Calculations with PBE, carried out in GPAW, provided the maximum atomic spin moment and density of states near the Fermi level of the 14 films that contain silicon given in the table. All calculations were performed on structures previously relaxed with PBEsol.

| crystal | crystal structure | film | max. spin moment of an atom (μB) | DOS within 0.2 eV of the Fermi level (states/eV per atom) |
|---|---|---|---|---|
| Co3Ni2Si10(110) | – | 10 Å, Ni at the surface | 0.3 | 0.5 |
| Co3W2Si4(111) | – | 9 Å, W at the surface | 0.3 | 0.5 |
| MnSi(001) | P2_13 | 8.9 Å | 2.7 | 0.5 |
| CoSi(110) | CsCl type | 11.7 Å | 0.6 | 0.6 |
| TiWMoSi6(001) | – | 10 Å, Ti at the surface | 0.1 | 0.6 |
| V2Mo3Si10(100) | – | 8 Å, V at the surface | 1.0 | 0.6 |
| Ni3Mo2Si4(111) | – | 9 Å, Mo at the surface | 1.4 | 0.6 |
| Nb2Mo3Si10(100) | – | 8 Å, Nb at the surface | 0.0 | 0.6 |
| Ti4CuSi3(100) | – | 13 Å, Cu at the surface | 0.4 | 0.7 |
| Mn2SiGe(100) | P2_1 | 4.6 Å | 2.8 | 0.7 |
| V2W5Si5Ge3(100) | – | 8 Å, V at the surface | 1.0 | 0.7 |
| V2Ni3Pt3Si3Ge(110) | – | 7 Å, V at the surface | 1.1 | 0.8 |
| HfCoNiSi2(100) | I-4m2 | 5.5 Å | 0.2 | 0.9 |
| Co2PtSi(001) | – | 9 Å, Si at the surface | 1.2 | 1.1 |

The maximum atomic spin moment ranges from 0.0 μB for Nb2Mo3Si10(100) to 2.8 μB for Mn2SiGe(100). The maximum atomic spin moment does not follow the density of states near the Fermi level in any clear way for these crystals.